The table below lists the Young's modulus, mean nearest-neighbour distance and maximum zone-centre phonon frequency without LO shift of 9 crystals of space group C2/m, calculated with PET-MAD-S 1.6 in UPET 0.3.1.

| crystal | Young's modulus (GPa) | mean nearest-neighbour distance (Å) | max. phonon at Γ, no LO shift (cm⁻¹) |
|---|---|---|---|
| TaMoN2 | 422 | 2.181 | 561 |
| ZrTi2VC4 | 398 | 2.148 | 731 |
| Zr5C2N3 | 379 | 2.305 | 554 |
| Hf4CdPt | 118 | 2.918 | 166 |
| LuZrAu4 | 114 | 2.921 | 173 |
| Mg3Te2Se | 83 | 2.848 | 301 |
| Ca4NbPS8 | 71 | 2.511 | 379 |
| Sn8Te4Se3S | 58 | 3.039 | 130 |
| Na6LiAuS4 | 39 | 2.544 | 487 |

On the whole, the mean nearest-neighbour distance tends to fall as the maximum zone-centre phonon frequency without LO shift rises. LuZrAu4 and Hf4CdPt go against this tendency. LuZrAu4 has the higher maximum zone-centre phonon frequency without LO shift (173 cm⁻¹ against 166 cm⁻¹), yet its mean nearest-neighbour distance is larger (2.921 Å against 2.918 Å). At 3.039 Å, the mean nearest-neighbour distance of Sn8Te4Se3S is the largest in the set. At the other end, ZrTi2VC4 has a mean nearest-neighbour distance of 2.148 Å.